### Table of bulk modulus and longitudinal speed of sound for crystals of two elements

Listed below are 8 crystals of two elements and their bulk modulus and longitudinal speed of sound, each computed in VASP 6.6.1 with PBE+U.

```json
[
  {"crystal": "WO3", "structure": "Cmcm", "bulk modulus (GPa)": 148.22, "longitudinal speed of sound (km/s)": 5.9},
  {"crystal": "MgSe", "structure": "zinc blende", "bulk modulus (GPa)": 45.38, "longitudinal speed of sound (km/s)": 4.6},
  {"crystal": "ZnSe", "structure": "zinc blende", "bulk modulus (GPa)": 56.75, "longitudinal speed of sound (km/s)": 4.3},
  {"crystal": "Cu2O", "structure": "Pn-3m", "bulk modulus (GPa)": 96.90, "longitudinal speed of sound (km/s)": 4.2},
  {"crystal": "CuCl", "structure": "zinc blende", "bulk modulus (GPa)": 41.56, "longitudinal speed of sound (km/s)": 3.8},
  {"crystal": "Cu2S", "structure": "Pn-3m", "bulk modulus (GPa)": 54.88, "longitudinal speed of sound (km/s)": 3.7},
  {"crystal": "CuBr", "structure": "zinc blende", "bulk modulus (GPa)": 36.33, "longitudinal speed of sound (km/s)": 3.2},
  {"crystal": "CuI", "structure": "zinc blende", "bulk modulus (GPa)": 32.33, "longitudinal speed of sound (km/s)": 3.0}
]
```

A broad positive relation between longitudinal speed of sound and bulk modulus is observed: a higher longitudinal speed of sound mostly goes with a higher bulk modulus. This does not hold for MgSe compared with Cu2O. With a higher longitudinal speed of sound, 4.6 km/s versus 4.2 km/s, MgSe nonetheless has a lower bulk modulus, 45.38 GPa versus 96.90 GPa. Descending the group for the exchanged element (CuCl 3.8 km/s, CuBr 3.2 km/s, CuI 3.0 km/s), each step lowers the longitudinal speed of sound.